Films that contain oxygen: minimum direct gap and mean nearest-neighbour distance

The table lists the minimum direct gap and mean nearest-neighbour distance of 19 films that contain oxygen, all calculated with PBE in the unnamed plane-wave code.

| crystal | crystal structure | film | minimum direct gap (eV) | mean nearest-neighbour distance (Å) |
|---|---|---|---|---|
| SrZrTiPbO6(100) | I-4 | 11.4 Å | 2.59 | 2.06 |
| AlGaCu2O4(11-20) | P-3m1 | 7.4 Å | 0.87 | 1.86 |
| HfTiO4(001) | P2/c | 10.2 Å | 2.84 | 1.90 |
| Zn3CdO4(11-20) | P3m1 | 5.0 Å | 1.30 | 1.95 |
| TiO2(001) | I4_1/amd | 9.7 Å | 1.82 | 1.94 |
| MgBe3O4(11-20) | P3m1 | 7.2 Å | 3.92 | 1.64 |
| Al2O3(10-11) | R-3c | 4.0 Å | 3.58 | 1.73 |
| AlInO3(11-20) | R3m | 8.2 Å | 1.46 | 1.90 |
| WO3(11-20) | P6/mmm | 12.4 Å | 1.13 | 1.91 |
| Li2PdO2(010) | Immm | 7.6 Å | 1.28 | 1.94 |
| MgTiO3(0001) | R-3 | 9.4 Å | 2.34 | 1.86 |
| TiSiO4(100) | Cmmm | 15.7 Å | 0.95 | 1.80 |
| RbScO2(11-20) | P6_3/mmc | 6.6 Å | 2.30 | 2.20 |
| TiWO5(100) | Pmn2_1 | 5.7 Å | 2.51 | 1.78 |
| LaClO(100) | P4/nmm | 4.1 Å | 4.70 | 2.52 |
| ScPO4(100) | I-4 | 5.7 Å | 4.75 | 1.62 |
| YTaO4(001) | P2_1 | 5.4 Å | 2.61 | 2.03 |
| Ga2O3(11-20) | R-3 | 7.6 Å | 2.11 | 1.86 |
| AlGaTeO6(100) | P-42_1m | 4.6 Å | 1.85 | 1.82 |

Knowing the mean nearest-neighbour distance of a crystal here tells little about its minimum direct gap.